# Computed density and lattice parameter c of crystals of space group C222

Using VASP 6.6.1 with BEEF-vdW, I obtained density and lattice parameter c for 6 crystals of space group C222. These are listed in the table. The mean atomic mass is not a result of the calculations. It follows directly from the formula.

| crystal | density (g/cm³) | c (Å) | mean atomic mass (u) |
|---|---|---|---|
| Al4Cu2AsPSe4 | 4.034 | 5.614 | 54.73 |
| TiV2Si6 | 4.480 | 6.413 | 35.36 |
| TiMo2Si6 | 5.512 | 6.484 | 45.36 |
| TiTa2Si6 | 7.406 | 6.586 | 64.25 |
| TiNb2Si6 | 5.132 | 6.594 | 44.69 |
| AgAuBi8 | 10.260 | 6.913 | 197.67 |

I find the largest lattice parameter c for AgAuBi8 (6.913 Å) and the smallest for Al4Cu2AsPSe4 (5.614 Å). Crystals with a larger lattice parameter c mostly have a higher density as well. TiNb2Si6 and TiMo2Si6 are an exception. TiNb2Si6 has the larger lattice parameter c (6.594 Å against 6.484 Å). Yet its density is lower, at 5.132 g/cm³ against 5.512 g/cm³. When only one element is replaced by the next heavier one in its group, the lattice parameter c does not change in one direction: TiV2Si6 6.413 Å, TiNb2Si6 6.594 Å, TiTa2Si6 6.586 Å.